# Formation energy and band gap of crystals of space group R3m that contain sulfur

The table below lists the formation energy and band gap of 10 crystals of space group R3m that contain sulfur, calculated with PBE in Quantum ESPRESSO. Keep in mind that the mean atomic mass comes from the formula alone, not from the calculations.

| crystal | formation energy (eV/atom) | mean atomic mass (u) | band gap (eV) |
|---|---|---|---|
| CdNiS2 | -0.314 | 59 | 0.000 |
| Zn5Pb2Te6S | -0.380 | 110 | 0.000 |
| Zn5Cd2Te6S | -0.449 | 96 | 0.228 |
| SnPbSeS | -0.487 | 109 | 0.152 |
| Cd3PbS4 | -0.559 | 84 | 1.300 |
| Zn4CdTeS4 | -0.654 | 63 | 0.000 |
| Zn5TeSe2S2 | -0.656 | 68 | 0.235 |
| NbVCS | -0.749 | 47 | 0.000 |
| Zn3CdS4 | -0.766 | 55 | 1.464 |
| SrNb3S6 | -0.966 | 56 | 0.000 |

The formation energy does not follow the band gap in any clear way in this set. Averaged over the 5 crystals that contain cadmium, the band gap is 0.598 eV. For the rest it is 0.077 eV. These results say nothing about whether every crystal listed can actually be made. Some of them exist only on paper.